**Results for crystals of three elements, mean nearest-neighbour distance, elastic constant C11 and elastic constant C12**

This table covers 11 crystals of three elements. For each, the mean nearest-neighbour distance, elastic constant C11 and elastic constant C12 were computed with PET-OMat-S. UPET was used.

\begin{tabular}{lrrrr}
\hline
crystal & structure & mean nearest-neighbour distance (Å) & C11 (GPa) & C12 (GPa) \\
\hline
FeCoPt2 & Heusler & 2.6198 & 73.79 & 227.25 \\
Ni2CuSb & Heusler & 2.5894 & 149.79 & 144.82 \\
LaMg2Co9 & R-3m & 2.5148 & 153.19 & 92.93 \\
LaFe3Si2 & P6/mmm & 2.4899 & 174.24 & 82.88 \\
Fe5Pd4Pt & P4/mmm & 2.6849 & 277.89 & 34.93 \\
Ru4SiGe & P-6 & 2.4214 & 290.39 & 208.06 \\
FePdB2 & I-4m2 & 2.0049 & 305.85 & 157.41 \\
VAlC2 & R-3m & 2.0932 & 449.40 & 80.85 \\
Zr4HfN5 & I4/m & 2.2708 & 458.87 & 145.19 \\
TaRuN & P4/nmm & 2.1488 & 493.23 & 244.81 \\
Ta2WC3 & I4/mmm & 2.2006 & 567.18 & 256.31 \\
\hline
\end{tabular}

The mean nearest-neighbour distance and the elastic constant C11 tend to move in opposite directions. A larger mean nearest-neighbour distance is mostly found with a lower elastic constant C11. Ta2WC3 is an exception. Its mean nearest-neighbour distance is larger than that of FePdB2 (2.2006 Å against 2.0049 Å). Yet its elastic constant C11, 567.18 GPa, is higher than that of FePdB2, 305.85 GPa. Of all entries, the mean nearest-neighbour distance of Fe5Pd4Pt is largest (2.6849 Å). That of FePdB2 is smallest (2.0049 Å).